### Computed densities of states near the Fermi level for crystals of space group Pmmm

For 13 crystals of space group Pmmm, the table lists densities of states near the Fermi level. These are calculated values, obtained with r2SCAN in VASP 6.6.1. The crystal structures themselves come from an earlier relaxation with PBEsol. The mean atomic mass isn't a calculated result, of course: it follows directly from the formula.

```
crystal     DOS within 0.2 eV of the Fermi level (states/eV per atom)  mean atomic mass (u)
Hf3Al5                                                          0.430                 83.80
RbLaSi4                                                         0.294                 56.12
ZrTi2NbSi4                                                      0.500                 49.03
Sn2NClF4                                                        0.579                 45.36
Co3Ni2Ru                                                        1.055                 65.88
Sn2INF4                                                         0.616                 56.79
Lu2CoPtC2                                                       0.423                104.66
Al4CoNi2Ir                                                      0.438                 59.56
Mn2AlAu                                                         0.603                 83.46
Co3Ag                                                           0.894                 71.17
MnCoNi5Pt                                                       0.808                 75.30
Ti3Al5                                                          0.522                 34.81
TiTaAl2                                                         0.557                 70.70
```

I can't see any clear relation between mean atomic mass and density of states near the Fermi level in this table. Split the table into the 3 crystals that contain nickel and the rest, and the mean density of states near the Fermi level is 0.767 states/eV per atom in the first group and 0.542 states/eV per atom in the second. Compare RbLaSi4 and Sn2INF4: nearly equal in mean atomic mass (56.12 u, 56.79 u), yet clearly apart in density of states near the Fermi level (0.294 states/eV per atom, 0.616 states/eV per atom). The density of states near the Fermi level ranges from 0.294 states/eV per atom for RbLaSi4 up to 1.055 states/eV per atom for Co3Ni2Ru.